This table gives the volumes per atom of 15 crystals of three elements, as obtained from CHGNet 0.3.0+D3(BJ) calculations carried out in the chgnet package. Unlike the other columns, the mean atomic mass does not come from the calculations but simply from the formula.

| crystal | structure | volume per atom (Å³) | mean atomic mass (u) |
|---|---|---|---|
| In2SeS | P-3m1 | 27.7 | 85 |
| AlInAs2 | R3m | 25.1 | 73 |
| ZnCoTe2 | P-4m2 | 24.5 | 95 |
| In4SeS5 | C2 | 22.8 | 70 |
| CuInS2 | I-42d | 20.7 | 61 |
| RbNaF2 | R-3m | 17.1 | 37 |
| K6Si2O7 | P2_1/c | 17.0 | 27 |
| SrZrO3 | I4/mcm | 14.1 | 45 |
| HfSnO4 | Cmmm | 12.5 | 60 |
| LuNbO4 | C2/c | 11.9 | 55 |
| GeSn3O8 | C2/m | 11.7 | 46 |
| ZrHfO4 | I4_1/a | 11.3 | 56 |
| Al5InN6 | P3m1 | 11.2 | 28 |
| ScAl3O6 | Cm | 9.7 | 22 |
| LiCoO2 | R-3m | 8.0 | 24 |

Of all entries, In2SeS shows the largest volume per atom, at 27.7 Å³, while LiCoO2 shows the smallest volume per atom, at 8.0 Å³. In most cases, a larger volume per atom goes together with a higher mean atomic mass.

K6Si2O7 is an exception to this trend: its volume per atom is larger than that of ZrHfO4 (17.0 Å³ against 11.3 Å³), yet its mean atomic mass is lower (27 u against 56 u). For the 8 crystals that contain oxygen, the mean volume per atom comes to 12.0 Å³. The other crystals give a mean of 21.3 Å³.